## Table: formation energy, shear modulus and bulk modulus of crystals that contain platinum

The table lists formation energy, shear modulus and bulk modulus for 14 crystals that contain platinum. All values were calculated with MACE-MPA-0 in MACE.

```
crystal	formation energy (eV/atom)	shear modulus (GPa)	bulk modulus (GPa)
Pt3Te2Se4 (C2/m)	-0.40	17.4	47
Hf3Ti3Al2Pt (Amm2)	-0.40	50.5	132
SrPdPt4 (P-6m2)	-0.53	58.8	148
CoPtRuSi6 (Cmcm)	-0.41	23.0	149
PdPt7Si4Ge4 (Cm)	-0.58	53.6	163
NiCu3Pt2 (P-3m1)	-0.06	69.5	178
GaInPt4 (P-6m2)	-0.39	22.5	188
Ni4PtGe (P-6m2)	-0.10	33.0	190
FeNi2Pt (P3m1)	0.00	72.4	195
Co4PtGe (P-6m2)	0.03	50.0	209
Co3PtRh (R3m)	0.06	95.4	212
Ni5Pt (C2/m)	-0.04	90.8	218
MnFe2Pt9 (P4/mmm)	-0.26	94.0	240
Ta2Co3PtRu2 (C2/m)	-0.28	120.5	263
```

The formation energy ranges from −0.58 eV/atom for PdPt7Si4Ge4 to 0.06 eV/atom for Co3PtRh. There is a tendency here. A higher formation energy mostly means a higher bulk modulus. FeNi2Pt and Ta2Co3PtRu2 are one exception. The formation energy of FeNi2Pt is higher (0.00 eV/atom against −0.28 eV/atom). But its bulk modulus is lower (195 GPa against 263 GPa).